# Maximum zone-centre phonon frequency without LO shift, minimum optical phonon frequency, formation energy and volume per atom across crystals that contain carbon, calculated values

The table below lists the maximum zone-centre phonon frequency without LO shift, minimum optical phonon frequency, formation energy and volume per atom of 11 crystals that contain carbon, which I calculated with PET-MAD-S 1.6 in UPET 0.3.1.

| crystal | structure | max. phonon at Γ, no LO shift (cm⁻¹) | min. optical phonon at Γ (cm⁻¹) | formation energy (eV/atom) | volume per atom (Å³) |
|---|---|---|---|---|---|
| HfTiC2 | P4/mmm | 639.92 | 204.7 | -1.039 | 11.433 |
| Ti2NbCN2 | I4/mmm | 589.29 | 170.9 | -1.512 | 10.192 |
| Nb2MoCN2 | P3m1 | 675.52 | 160.9 | -0.902 | 10.817 |
| HfMoCN | P3m1 | 690.11 | 139.2 | -0.867 | 10.829 |
| Al4SiC2 | R3m | 826.25 | 105.9 | 0.126 | 13.693 |
| Zr2MoCN2 | P3m1 | 640.61 | 104.5 | -1.243 | 11.688 |
| TaMoC2 | R3m | 614.21 | 97.8 | 0.095 | 13.369 |
| Hf2TaNbC4 | P4/mmm | 646.48 | 93.6 | -0.924 | 11.736 |
| ZrTi2MoC4 | P2/m | 727.34 | 49.5 | -0.773 | 10.876 |
| Ti2SiC | Pmmn | 662.61 | -116.5 | -0.692 | 13.172 |
| Sn2CN4 | Pm | 1302.46 | -681.2 | 0.666 | 12.748 |

No crystal in the table exceeds Sn2CN4 in formation energy (0.666 eV/atom), and none falls below Ti2NbCN2 (-1.512 eV/atom). Volume per atom and formation energy broadly move together. Most crystals with a larger volume per atom also have a higher formation energy. Not every crystal fits. Compared with Nb2MoCN2, Zr2MoCN2 has a larger volume per atom (11.688 Å³ versus 10.817 Å³) but a lower formation energy (-1.243 eV/atom versus -0.902 eV/atom). Taking only the 3 crystals that contain niobium, I get a mean formation energy of -1.113 eV/atom, compared with -0.466 eV/atom for all other entries.

Negative entries in the phonon table are imaginary frequencies, not real negative ones. I read each of them as a sign that the structure is unstable in this form. These results say nothing about whether each crystal can be made. Some of the listed ones exist only on paper.